## Table of bulk moduli for crystals that contain silver

For 7 crystals that contain silver we calculated the bulk moduli with PBEsol, using the unnamed code, and the results are collected in the following table. Note for the mean atomic mass: it comes from the formula alone, not from the calculations.

```
crystal  structure  mean atomic mass (u)  bulk modulus (GPa)
AgZn         P-6m2                    87                 109
AgZn        P4/mmm                    87                 115
Ag3SI           R3                    97                  57
AgGa         Pm-3m                    89                  83
ScAg     CsCl type                    76                  92
Ti2Ag       I4/mmm                    68                 124
GdAg2       I4/mmm                   124                  82
```

As a rule of thumb for this table, the mean atomic mass is lower in crystals whose bulk modulus is higher. AgZn (P4/mmm) and ScAg go against this. Although AgZn (P4/mmm) has the higher bulk modulus of the two, 115 GPa against 92 GPa, its mean atomic mass is higher, 87 u against 76 u.